## Data brief on crystals of two elements: band gaps

For 8 crystals of two elements, I give the band gaps below. These are calculated values, obtained with PBE+D4 as implemented in VASP. The geometries come from an earlier relaxation with PBE+D3(BJ). Mean atomic masses come from the chemical formulas and are not part of the computed results.

| crystal | band gap (eV) | mean atomic mass (u) |
|---|---|---|
| H2O (P4_2nm) | 5.367 | 6.00 |
| H2O (I4_1/amd) | 5.252 | 6.00 |
| GaSe (P6_3/mmc) | 0.841 | 74.35 |
| GaSe (P-6m2) | 0.759 | 74.35 |
| Bi3Se4 (R-3m) | 0.000 | 134.69 |
| Sb2Te3 (R-3m) | 0.000 | 125.26 |
| LaTe3 (Cmcm) | 0.000 | 130.43 |
| GaSe (rock salt) | 0.000 | 74.35 |

Where the band gap is larger, the mean atomic mass is usually lower. Averaged over the 4 crystals that contain selenium, the band gap is 0.400 eV, against 2.655 eV for the rest.